### Crystals of three elements compared by mean nearest-neighbour distance and minimum optical phonon frequency

Collected below are 8 crystals of three elements and their mean nearest-neighbour distance and minimum optical phonon frequency, each value the result of an HSE06 calculation in the unnamed plane-wave code.

```
crystal            mean nearest-neighbour distance (Å)  min. optical phonon at Γ (cm⁻¹)
InCuSe2 (R-3m)                                    2.72                           -70.89
ScTaO4 (Cmc2_1)                                   1.95                            39.79
CaCuSb (P6_3/mmc)                                 2.82                            56.06
BaAsF (Cmcm)                                      2.59                            69.60
NbTlO4 (P2/c)                                     1.95                            84.98
Rh2WMo (P4/mmm)                                   2.72                           128.41
Al3Ni2Ru (P4/mmm)                                 2.50                           130.41
Al3Ni2Rh (P-3m1)                                  2.50                           132.51
```

No clear pattern links mean nearest-neighbour distance and minimum optical phonon frequency among these crystals. In the table below, a negative phonon frequency is the usual shorthand for an imaginary one, and an imaginary frequency means the structure is not stable in this form.